I calculated maximum shift of a host atom and gap between filled and empty levels for 7 point defects in crystals that contain sulfur with LDA, using GPAW. The results are collected in the table below.

```
crystal     crystal structure                                                   defect  max. shift of a host atom (Å)  gap between filled and empty levels (eV)
Cd6Te2SeS3               P3m1               Te vacancy (site 1 of 2), cell of 35 atoms                            0.7                                      0.00
Ga2CS                     R3m               Ga vacancy (3-fold site), cell of 27 atoms                            0.2                                      0.00
MoS2                        –                S-on-Mo antisite, sheet, cell of 36 atoms                            0.1                                      0.56
ZrSiS                  P4/nmm                         B interstitial, cell of 25 atoms                            0.1                                      0.00
W2MoS6                      –  Mo-on-W antisite (site 1 of 2), sheet, cell of 27 atoms                            0.0                                      1.86
Li2S             antifluorite                              S vacancy, cell of 47 atoms                            0.0                                      1.14
HfSeS                       –                      Hf vacancy, sheet, cell of 35 atoms                            0.3                                      0.06
```

In most cases a larger maximum shift of a host atom goes along with a smaller gap between filled and empty levels. This does not hold for the Hf vacancy in HfSeS and the B interstitial in ZrSiS. Although the Hf vacancy in HfSeS has the larger maximum shift of a host atom (0.3 Å against 0.1 Å), its gap between filled and empty levels of 0.06 eV is larger than that of the B interstitial in ZrSiS, 0.00 eV.